Calculated maximum shift of a host atom and gap between filled and empty levels of point defects in crystals that contain tellurium

For 16 point defects in crystals that contain tellurium, the maximum shift of a host atom and gap between filled and empty levels were calculated with PBE using VASP and are given below.

| crystal | crystal structure | defect | max. shift of a host atom (Å) | gap between filled and empty levels (eV) |
|---|---|---|---|---|
| GeSb2Te4 | – | Te vacancy (next to 3 Ge), sheet, cell of 27 atoms | 0.291 | 0.00 |
| ZnHgTeSe | R3m | Hg vacancy, cell of 27 atoms | 0.471 | 0.00 |
| Mg2Zn3Te4Se | R3m | Te vacancy (site 4 of 4), cell of 29 atoms | 0.517 | 0.57 |
| MgTe | wurtzite | Te vacancy, −0.5% biaxial strain in the (0001) plane, cell of 35 atoms | 0.482 | 1.54 |
| Cd3Te2Se | P3m1 | Cd vacancy (next to 4 Te), cell of 23 atoms | 0.310 | 0.00 |
| ZnTe | I-4m2 | Zn vacancy, −1.2% biaxial strain in the (001) plane, cell of 31 atoms | 0.184 | 0.00 |
| Be4TeO7 | F-43m | Be vacancy, cell of 47 atoms | 0.160 | 0.00 |
| Mg2Zn2HgTe5 | R3m | Mg-on-Te antisite (site 1 of 5), cell of 30 atoms | 1.886 | 0.33 |
| HgZnTe2 | P3m1 | O interstitial, cell of 37 atoms | 0.493 | 0.00 |
| CdTe | wurtzite | Te-on-Cd antisite, cell of 36 atoms | 0.280 | 0.36 |
| PdTe2 | Pa-3 | Pd vacancy, cell of 23 atoms | 0.072 | 0.00 |
| Sb2As2Te3Se3 | – | As-on-Se antisite (next to 1 Sb), sheet, cell of 30 atoms | 0.229 | 0.00 |
| Hg3Te2S | P3m1 | Hg vacancy (next to 4 Te), cell of 23 atoms | 0.308 | 0.00 |
| SnTe | rock salt | Te vacancy, cell of 31 atoms | 0.601 | 0.27 |
| Mg4Te3Se | Cm | Se vacancy, cell of 31 atoms | 0.892 | 1.36 |
| MgZnCdTe3 | P3m1 | Te vacancy (next to 1 Cd and 3 Zn), cell of 23 atoms | 1.293 | 1.13 |

Crystals with a larger maximum shift of a host atom tend to have a larger gap between filled and empty levels as well. The trend does not hold for the O interstitial in HgZnTe2 and the Te-on-Cd antisite in CdTe. Although the maximum shift of a host atom of the O interstitial in HgZnTe2 is larger (0.493 Å versus 0.280 Å), its gap between filled and empty levels, 0.00 eV, is smaller than that of the Te-on-Cd antisite in CdTe, 0.36 eV.